This table lists the effective hole mass and lattice parameter c of 10 crystals of space group I-42m that contain oxygen. All values were calculated with PBE in the unnamed plane-wave code.

| crystal | hole mass (mₑ) | c (Å) |
|---|---|---|
| LaLuAl2O6 | 1.12 | 7.578 |
| SrSn2PbO6 | 1.51 | 8.369 |
| Hf3SnO8 | 1.59 | 10.615 |
| ZrHf2SnO8 | 1.60 | 10.636 |
| Zr2HfSnO8 | 1.60 | 10.635 |
| Zr3TiO8 | 1.66 | 10.561 |
| Hf3TiO8 | 1.69 | 10.523 |
| Zr2TiSnO8 | 2.10 | 10.605 |
| Zr2GeSnO8 | 2.21 | 10.603 |
| Be3CoO4 | 5.89 | 7.913 |

The largest lattice parameter c belongs to ZrHf2SnO8 (10.636 Å). The smallest lattice parameter c belongs to LaLuAl2O6 (7.578 Å). There is no clear link between the lattice parameter c and the effective hole mass here. The 5 crystals that contain zirconium have a mean lattice parameter c of 10.608 Å. For the others the mean is 9.000 Å.